### Table of density, formation energy and lattice parameter a for crystals of space group Pmmm that contain platinum

Listed below are 6 crystals of space group Pmmm that contain platinum with their density, formation energy and lattice parameter a. The values were calculated in UPET at the PET-OMat-S level. The mean atomic mass in the table was not a result of the calculations but followed from the formula.

| crystal | density (g/cm³) | mean atomic mass (u) | formation energy (eV/atom) | a (Å) |
|---|---|---|---|---|
| Mn2FeNi12Pt | 9.7 | 67 | -0.0953 | 3.562 |
| Zn4Cu2AuPt | 11.4 | 98 | -0.2353 | 3.644 |
| MnFe2Ni2Pt3 | 13.4 | 109 | -0.1849 | 3.754 |
| TaCuAgPt | 14.0 | 137 | 0.0076 | 2.810 |
| CoNiPtW | 15.7 | 124 | -0.0439 | 3.587 |
| LiCdAu2Pt4 | 16.5 | 162 | -0.1832 | 2.837 |

Where the lattice parameter a was larger, the formation energy was usually lower. CoNiPtW and LiCdAu2Pt4 went against this. With a lattice parameter a of 3.587 Å, CoNiPtW exceeded LiCdAu2Pt4, at 2.837 Å, yet the formation energy of CoNiPtW was -0.0439 eV/atom and thus higher than the -0.1832 eV/atom of LiCdAu2Pt4. A pair with nearly equal lattice parameter a was TaCuAgPt, at 2.810 Å, and LiCdAu2Pt4, at 2.837 Å. The formation energy was 0.0076 eV/atom for the first and -0.1832 eV/atom for the second.